The volume per atom and formation energy shown here were calculated for 14 crystals that contain nickel with VASP 6.6.1 at the PBE level. The mean atomic mass needs no calculation, since it follows from each formula. The densities here are likely slightly too low, since PBE usually overestimates volumes a little.

<table>
<tr><th>crystal</th><th>volume per atom (Å³)</th><th>mean atomic mass (u)</th><th>formation energy (eV/atom)</th></tr>
<tr><td>Ho2NiPt7Si (Amm2)</td><td>17.9</td><td>162.02</td><td>-0.786</td></tr>
<tr><td>TmNiPb (Pnma)</td><td>20.8</td><td>144.94</td><td>-0.395</td></tr>
<tr><td>Cs2MnNiI6 (P-3m1)</td><td>40.9</td><td>114.09</td><td>-0.922</td></tr>
<tr><td>La5Cd11Ni6 (Cmmm)</td><td>21.9</td><td>103.78</td><td>-0.307</td></tr>
<tr><td>Y11In9Ni4 (Cmmm)</td><td>23.9</td><td>93.59</td><td>-0.552</td></tr>
<tr><td>Y8In3Ni (P6_3mc)</td><td>27.6</td><td>92.87</td><td>-0.398</td></tr>
<tr><td>BaNi9Sb5 (P6_3/mmc)</td><td>17.5</td><td>84.96</td><td>-0.316</td></tr>
<tr><td>BaNi2SiGe (I4mm)</td><td>20.3</td><td>71.09</td><td>-0.475</td></tr>
<tr><td>SmGa2Ni9 (R-3m)</td><td>13.1</td><td>68.17</td><td>-0.213</td></tr>
<tr><td>Sm2Fe5Ni12 (R-3m)</td><td>13.0</td><td>67.59</td><td>-0.184</td></tr>
<tr><td>HfTi4MnNi6 (P-3m1)</td><td>13.7</td><td>64.75</td><td>-0.282</td></tr>
<tr><td>K2Ni12As7 (P-6)</td><td>14.4</td><td>62.24</td><td>-0.256</td></tr>
<tr><td>CaNi8Si3 (C2/c)</td><td>12.3</td><td>49.49</td><td>-0.489</td></tr>
<tr><td>ZnAlNi6C2 (P4/mmm)</td><td>10.7</td><td>46.85</td><td>-0.158</td></tr>
</table>

Volume per atom and formation energy mostly change in opposite directions, with larger volumes per atom going along with lower formation energies. Compare La5Cd11Ni6 and CaNi8Si3. With 21.9 Å³, the volume per atom of La5Cd11Ni6 is larger than the 12.3 Å³ of CaNi8Si3, yet its formation energy, -0.307 eV/atom, is higher than -0.489 eV/atom. The tendency likewise fails for Y8In3Ni and Ho2NiPt7Si. With 27.6 Å³ against 17.9 Å³, Y8In3Ni has the larger volume per atom, while its formation energy (-0.398 eV/atom) is higher than that of Ho2NiPt7Si (-0.786 eV/atom).